**Films with (110) faces: surface energy and mean nearest-neighbour distance**

This page gathers surface energy and mean nearest-neighbour distance for 14 films with (110) faces. None of these numbers are measured. They come from MACE-MPA-0+D3(BJ) calculations run in MACE.

| crystal | crystal structure | film | surface energy (J/m²) | mean nearest-neighbour distance (Å) |
|---|---|---|---|---|
| Sc2Si2O7(110) | C2/m | 10.2 Å | 1.1 | 1.7160 |
| SiGeO4(110) | I4_1md | 8.6 Å | 1.4 | 1.7766 |
| AlN(110) | zinc blende | 10.9 Å | 2.6 | 1.8626 |
| TiO2(110) | rutile | 9.6 Å | 1.0 | 1.8945 |
| MgZn4O5(110) | I4/mmm | 6.4 Å | 1.1 | 2.1340 |
| ZnS(110) | zinc blende | 9.6 Å | 0.7 | 2.2982 |
| AlP(110) | zinc blende | 17.4 Å | 1.1 | 2.3369 |
| ZnSe(110) | zinc blende | 4.0 Å | 0.5 | 2.3935 |
| GaAs(110) | zinc blende | 18.3 Å | 0.8 | 2.4480 |
| NbP(110) | I4_1md | 3.5 Å | 2.5 | 2.4841 |
| TaAs(110) | I4_1md | 4.9 Å | 2.0 | 2.5839 |
| MgSe(110) | rock salt | 5.8 Å | 1.0 | 2.6522 |
| YNiBi(110) | half-Heusler | 6.8 Å | 1.4 | 2.7292 |
| ScAuSn(110) | half-Heusler | 9.2 Å | 1.5 | 2.7667 |

Sorting by mean nearest-neighbour distance does not bring any clear order into surface energy for this set. Among these crystals, AlN(110) has the highest surface energy (2.6 J/m²) and ZnSe(110) the lowest (0.5 J/m²).